**Comparing elastic constant C11 and elastic constant C44 across crystals of space group P3m1 that contain arsenic**

I calculated the elastic constant C11 and elastic constant C44 of 17 crystals of space group P3m1 that contain arsenic with PET-OMAD-S. The program used was UPET 0.3.1. The results are collected in the table.

```
crystal       C11 (GPa)  C44 (GPa)
In2SbAs           71.32         18
In3Sb2As          72.64         18
Ga2In4Sb5As       72.50         19
Li2Ga2SnAs        50.57         20
GaInAsN          155.37         21
SrZnCdAs2        102.75         23
Al3Ga3Sb5As       92.83         25
Ga2SbAs           92.17         25
Al2SbAs           96.88         26
Mg2CdAsP         101.85         26
Al3Ga5Sb3As5     100.36         27
AlWAsC           200.04         29
Al5GaSb2As4      106.83         30
ZnSiAsP          130.39         32
GaInAs2N4        164.41         34
AlInAs2N4        166.69         38
Al2BAs3          134.21         38
```

AlWAsC has an elastic constant C11 of 200.04 GPa. This is the highest elastic constant C11 in the table. Li2Ga2SnAs has the lowest elastic constant C11, at 50.57 GPa. Most crystals with a higher elastic constant C11 also show a higher elastic constant C44. This does not have to hold for every pair. The trend does not hold for GaInAsN and Al3Ga5Sb3As5. GaInAsN has an elastic constant C11 of 155.37 GPa, while Al3Ga5Sb3As5 has 100.36 GPa. However, GaInAsN has an elastic constant C44 of 21 GPa, which is lower than the 27 GPa of Al3Ga5Sb3As5. The crystals Al2SbAs 96.88 GPa, Ga2SbAs 92.17 GPa, In2SbAs 71.32 GPa differ in only one element. This element moves down the group, and the elastic constant C11 decreases each time. The mean elastic constant C11 differs between two groups. It is 162.16 GPa for the 3 crystals that contain nitrogen. It is 101.81 GPa for the others.